A comparison of formation energy, mean nearest-neighbour distance and band gap among crystals of space group P-62c

The formation energy, mean nearest-neighbour distance and band gap shown below for 9 crystals of space group P-62c were calculated with PBE, with every run done in VASP 6.6.1.

```
crystal,formation energy (eV/atom),mean nearest-neighbour distance (Å),band gap (eV)
BaBe3O4,-2.714,1.744,4.3
CaMgCuS3,-1.015,2.399,0.0
SrBe3O4,-2.773,1.710,4.1
TaW2N3,-0.445,2.213,0.0
NbVCrN3,-0.889,1.950,0.0
Be3PbO4,-2.259,1.725,3.4
CaBe3O4,-2.750,1.690,3.9
NbAlWN3,-0.639,1.952,0.0
Pd6SiGe2,-0.567,2.507,0.0
```

In this set, a larger mean nearest-neighbour distance generally comes with a higher formation energy, although the relation is not strict. The rule does not hold for every pair. Although CaMgCuS3 has the larger mean nearest-neighbour distance (2.399 Å, compared with 1.952 Å for NbAlWN3), its formation energy of -1.015 eV/atom is lower than the -0.639 eV/atom of NbAlWN3.